The following table collects the density of states near the Fermi level, maximum atomic orbital moment and net spin moment per atom for 13 crystals that contain cobalt. Every entry comes from a calculation with PBEsol+SOC in VASP 6.6.1. Before these calculations, the crystal structures had been relaxed with PBEsol.

```
crystal,structure,DOS within 0.2 eV of the Fermi level (states/eV per atom),max. orbital moment of an atom (μB),net moment per atom (μB)
CoNi2,CdI2 type,1.2,0.07,0.980
CrCo2Ge,Heusler,0.6,0.03,0.999
CaCo2O6,P-31m,0.6,0.03,0.444
Co3Rh,Cu3Au type,1.4,0.07,1.364
CoPd,R-3m,1.1,0.10,1.071
In2Fe4Co,R-3m,0.7,0.06,1.436
FeCo3,Cu3Au type,1.1,0.07,1.792
Co3As,Pm-3n,1.5,0.08,1.012
CoCu,CsCl type,0.9,0.09,0.721
TiCoGe,P-62m,0.8,0.01,0.043
CoNi2,P-3m1,1.2,0.07,0.985
Mn4Co3Pd,P4/mmm,0.8,0.04,2.117
CoSb,P6/mmm,0.8,0.00,0.167
```

Reading down the maximum atomic orbital moment column, CoPd has the largest value at 0.10 μB, and CoSb has the smallest at 0.00 μB. Now compare maximum atomic orbital moment with density of states near the Fermi level. On the whole, the crystals with a larger maximum atomic orbital moment are also the ones whose density of states near the Fermi level is higher. An exception appears with CoPd and Co3Rh. Although CoPd has the larger maximum atomic orbital moment (0.10 μB against 0.07 μB), its density of states near the Fermi level of 1.1 states/eV per atom is lower than the 1.4 states/eV per atom of Co3Rh. The same kind of exception turns up again for CoCu and CoNi2 (CdI2 type). Here CoCu has the larger maximum atomic orbital moment, 0.09 μB against 0.07 μB for CoNi2 (CdI2 type), yet its density of states near the Fermi level of 0.9 states/eV per atom is lower than the 1.2 states/eV per atom found for CoNi2 (CdI2 type).